## Calculated minimum direct gaps for crystals of space group Cm

Calculations with vdW-DF-C09 in SIESTA 5.4.2 give the minimum direct gaps of 16 crystals of space group Cm. The table collects the results. The column for mean atomic mass is taken from the formula alone, not from the calculations.

| crystal | minimum direct gap (eV) | mean atomic mass (u) |
|---|---|---|
| AlB3PN3 | 1.350 | 16.55 |
| AlGa3As2P2 | 1.169 | 55.99 |
| AlGa5N6 | 2.160 | 38.30 |
| Al2GaB3N6 | 2.121 | 20.01 |
| GaB3PN3 | 1.242 | 21.89 |
| Ga5InN6 | 1.183 | 45.62 |
| YGa5N6 | 1.710 | 43.46 |
| SnSeS | 0.616 | 76.58 |
| ScGa5N6 | 2.094 | 39.80 |
| Cd4HgSe5 | 0.303 | 104.51 |
| Mg2SeS | 2.844 | 39.91 |
| Cd4HgTe5 | 0.467 | 128.82 |
| MgZnCd2Se4 | 1.113 | 78.80 |
| Zn2CdO3 | 0.286 | 48.53 |
| YBi2SbS6 | 1.023 | 82.10 |
| Cd4HgS5 | 0.823 | 81.05 |

The minimum direct gap and the mean atomic mass tend to move in opposite directions. Where the minimum direct gap is larger, the mean atomic mass is mostly lower. Mg2SeS is an exception. Its minimum direct gap is larger than that of AlB3PN3 (2.844 eV against 1.350 eV). Yet its mean atomic mass, 39.91 u, is higher than that of AlB3PN3, 16.55 u. Of the crystals listed, 5 contain cadmium. Their mean minimum direct gap is 0.598 eV. The mean for the remainder is 1.592 eV.